The table lists the mean nearest-neighbour distance and surface energy of 15 films that contain copper. All values come from calculations with PET-OMat-S in UPET 0.3.1.

| crystal | crystal structure | film | mean nearest-neighbour distance (Å) | surface energy (J/m²) |
|---|---|---|---|---|
| CoCuSn2(11-20) | P-3m1 | 8.0 Å | 2.552 | 1.063 |
| Sr2CuO3(010) | Immm | 3.9 Å | 2.093 | 0.845 |
| TaCo2Cu(11-20) | P3m1 | 4.0 Å | 2.413 | 1.866 |
| CoCu2(110) | C2/m | 4.7 Å | 2.383 | 1.957 |
| Al4CuAu(100) | I422 | 6.1 Å | 2.496 | 0.957 |
| NiCu3Pt2(10-10) | P-3m1 | 7.0 Å | 2.514 | 1.787 |
| Mn4Cu(10-11) | R-3m | 4.2 Å | 2.306 | 2.467 |
| CrCuS2(11-20) | R3m | 3.5 Å | 2.242 | 0.414 |
| CuAg2Sn(100) | Pmmn | 9.4 Å | 2.822 | 0.645 |
| CuAg3Sn2(010) | Immm | 6.3 Å | 2.792 | 0.618 |
| Cu2As(100) | P4/nmm | 9.4 Å | 2.441 | 0.813 |
| CuO(101) | P4_2/mmc | 5.1 Å | 1.856 | 0.549 |
| Ni2Cu(11-20) | CdI2 type | 5.0 Å | 2.411 | 2.241 |
| In2CuPS2(100) | I-4m2 | 6.0 Å | 2.404 | 0.545 |
| AlCoCu(110) | I4mm | 4.0 Å | 2.407 | 1.634 |

- The surface energy ranges from 0.414 J/m² for CrCuS2(11-20) to 2.467 J/m² for Mn4Cu(10-11).
- Knowing the mean nearest-neighbour distance of a crystal here says little about its surface energy.
- Compare TaCo2Cu(11-20) and In2CuPS2(100). Their mean nearest-neighbour distances almost agree, 2.413 Å against 2.404 Å, but their surface energies differ clearly, 1.866 J/m² against 0.545 J/m².